**Density of states near the Fermi level and surface energy of films that contain silver**

This section reports the density of states near the Fermi level and surface energy of 9 films that contain silver. The values were computed at the r2SCAN level using GPAW.

| crystal | crystal structure | film | DOS within 0.2 eV of the Fermi level (states/eV per atom) | surface energy (J/m²) |
|---|---|---|---|---|
| TaAg(001) | P4/nmm | 18.1 Å | 0.948 | 4.1 |
| NiCu2Ag(110) | P4mm | 7.6 Å | 0.596 | 1.6 |
| Ti2Ag2SiGe(100) | Pmn2_1 | 3.8 Å | 0.749 | 1.4 |
| Ag3Pd(11-20) | P-6m2 | 8.4 Å | 0.442 | 1.2 |
| CuAg(001) | P4/nmm | 7.2 Å | 0.282 | 1.0 |
| AgAu3(111) | Cu3Au type | 4.7 Å | 0.281 | 0.8 |
| Ag3Sn(100) | Pmmn | 4.8 Å | 0.475 | 0.7 |
| LiAg(110) | CsCl type | 11.1 Å | 0.287 | 0.7 |
| CuAgSn(001) | I4/mmm | 6.3 Å | 0.227 | 0.5 |

Crystals with a higher density of states near the Fermi level tend to have a higher surface energy as well. Ag3Sn(100) and CuAg(001) run against this tendency. Ag3Sn(100) has the higher density of states near the Fermi level (0.475 states/eV per atom against 0.282 states/eV per atom), yet its surface energy is lower (0.7 J/m² against 1.0 J/m²). The density of states near the Fermi level ranges from 0.227 states/eV per atom for CuAgSn(001) to 0.948 states/eV per atom for TaAg(001).